PBEsol calculations with Quantum ESPRESSO were performed for 9 films with (001) faces, and the resulting surface energy, work function and mean nearest-neighbour distance are given in the table.

| crystal | crystal structure | film | surface energy (J/m²) | work function (eV) | mean nearest-neighbour distance (Å) |
|---|---|---|---|---|---|
| Ni(001) | fcc | 3.5 Å | 2.591 | 5.1 | 2.3660 |
| CaBi2(001) | Cmcm | 6.8 Å | 0.720 | 4.0 | 3.2405 |
| ZrB12(001) | Fm-3m | 3.7 Å | 3.897 | 6.0 | 1.7468 |
| Ti(001) | fcc | 4.1 Å | 1.615 | 4.1 | 2.6919 |
| MnAs(001) | Pnma | 11.9 Å | 1.607 | 4.8 | 2.3566 |
| YS(001) | rock salt | 10.9 Å | 0.746 | 2.5 | 2.6938 |
| Zn(001) | fcc | 3.8 Å | 1.061 | 4.2 | 2.7034 |
| Li(001) | fcc | 10.8 Å | 0.514 | 3.2 | 3.0402 |
| Au(001) | fcc | 6.1 Å | 1.218 | 5.3 | 2.8588 |

A larger mean nearest-neighbour distance is generally accompanied by a lower surface energy, although the trend is not strict. One counterexample is found in Au(001), whose mean nearest-neighbour distance is larger than that of YS(001) (2.8588 Å against 2.6938 Å) while its surface energy is higher (1.218 J/m² against 0.746 J/m²). The largest mean nearest-neighbour distance is found for CaBi2(001) (3.2405 Å), the smallest for ZrB12(001) (1.7468 Å).